# Density and volume per atom of elemental crystals

LDA-PW92 calculations performed in ABACUS provide the density and volume per atom of the 10 elemental crystals collected here.

| crystal | structure | density (g/cm³) | volume per atom (Å³) |
|---|---|---|---|
| Nb | bcc | 9.0 | 17.11 |
| C | diamond | 3.6 | 5.53 |
| P | Cmce | 3.0 | 17.21 |
| Ti | bcc | 5.0 | 15.86 |
| Au | fcc | 19.8 | 16.54 |
| Fe | bcc | 8.9 | 10.42 |
| Ta | bcc | 17.7 | 17.00 |
| Pb | fcc | 11.7 | 29.34 |
| Na | bcc | 1.1 | 33.28 |
| I | Fmmm | 6.0 | 35.24 |

The volume per atom ranges from 5.53 Å³ for C to 35.24 Å³ for I. Within this set, the density gives no useful indication of the volume per atom. In g/cm³, the density is 1.6605 times the ratio of the mean atomic mass, in u, to the volume per atom, in Å³. The densities given here are likely slightly too high, because LDA-PW92 usually gives volumes slightly smaller than measured.